Runs with r2SCAN in the unnamed code give the volume per atom and Poisson's ratio of 13 crystals of space group I4/m shown below.

| crystal | volume per atom (Å³) | Poisson's ratio |
|---|---|---|
| Cu4W | 12.396 | 0.41 |
| Sr2AgSbO6 | 13.437 | 0.41 |
| TaAg4 | 17.104 | 0.38 |
| TaPt4 | 15.580 | 0.34 |
| ThIn4C4 | 16.370 | 0.32 |
| Ni4W | 11.355 | 0.32 |
| Zr5Se4 | 22.234 | 0.32 |
| Sn4S5 | 24.480 | 0.31 |
| CdSn4Se5 | 26.620 | 0.29 |
| Ti5Se4 | 18.200 | 0.29 |
| Hf5Se4 | 21.189 | 0.27 |
| ThAl4C4 | 12.516 | 0.23 |
| YSc4N5 | 12.069 | 0.19 |

The Poisson's ratio follows no single direction through the series Ti5Se4 0.29, Zr5Se4 0.32, Hf5Se4 0.27. In this set, Poisson's ratios do not follow volumes per atom in any clear way. The Poisson's ratio of Cu4W, 0.41, differs clearly from that of ThAl4C4, 0.23, although their volumes per atom are close (12.396 Å³ and 12.516 Å³).